## Band gap, mean nearest-neighbour distance and density of crystals that contain zirconium

The band gap, mean nearest-neighbour distance and density of 10 crystals that contain zirconium were calculated with GFN1-xTB, using tblite, and are given in the table.

| crystal | structure | band gap (eV) | mean nearest-neighbour distance (Å) | density (g/cm³) |
|---|---|---|---|---|
| ZrW3Se8 | Pmm2 | 0.0 | 2.5488 | 8.828 |
| ZrW3Se2S6 | Imm2 | 0.0 | 2.4525 | 7.457 |
| ZrTiSe4 | I-4m2 | 0.0 | 2.5629 | 5.406 |
| ZrTi3Se8 | C222 | 0.0 | 2.4841 | 5.248 |
| ZrSeS | Cm | 0.5 | 2.5704 | 4.421 |
| ZrHfTi2S8 | Cmm2 | 0.3 | 2.4090 | 4.229 |
| ZrTiS4 | P-4m2 | 0.0 | 2.5310 | 3.978 |
| ZrS2 | I4_1/amd | 0.9 | 2.5069 | 3.587 |
| ZrSi5C6 | R3 | 1.3 | 1.9506 | 3.499 |
| ZrTi3S8 | C222 | 0.4 | 2.3644 | 3.311 |

For the 5 crystals that contain selenium, mean band gap is 0.1 eV. For all others it is 0.6 eV. On the whole, band gap runs against density: the higher the density, the smaller the band gap, with exceptions. Compare ZrSeS and ZrTiS4. ZrSeS has a higher density (4.421 g/cm³ vs 3.978 g/cm³), but its band gap is larger: 0.5 eV vs 0.0 eV.